The volume per atom and effective electron mass of 11 crystals of space group Cm are given in the table below. None of these values is measured: each was calculated with PBE in the unnamed code.

| crystal | volume per atom (Å³) | electron mass (mₑ) |
|---|---|---|
| GaAlAs2 | 23.60 | 0.07 |
| Zn3CdSeS3 | 22.41 | 0.14 |
| Al2Ga4As3P3 | 22.21 | 0.17 |
| Zn7HgSe2S6 | 21.77 | 0.13 |
| HfCdO3 | 12.90 | 0.34 |
| YSc2In3N6 | 12.82 | 0.20 |
| YScGa2N4 | 11.84 | 0.18 |
| YSc2Ga3N6 | 11.68 | 0.18 |
| YSc2Al3N6 | 11.10 | 0.52 |
| Mg2Al3InO8 | 10.73 | 0.33 |
| ScAlGa2N4 | 9.89 | 0.36 |

On the whole, crystals with a larger volume per atom have a smaller effective electron mass, although the pattern is not perfect. One exception concerns HfCdO3 and YSc2Ga3N6. The volume per atom is larger for HfCdO3 (12.90 Å³) than for YSc2Ga3N6 (11.68 Å³), while the effective electron mass of HfCdO3, at 0.34 mₑ, is larger than that of YSc2Ga3N6, at 0.18 mₑ. Of the crystals in the table, YSc2Al3N6 has the largest effective electron mass (0.52 mₑ) and GaAlAs2 has the smallest effective electron mass (0.07 mₑ).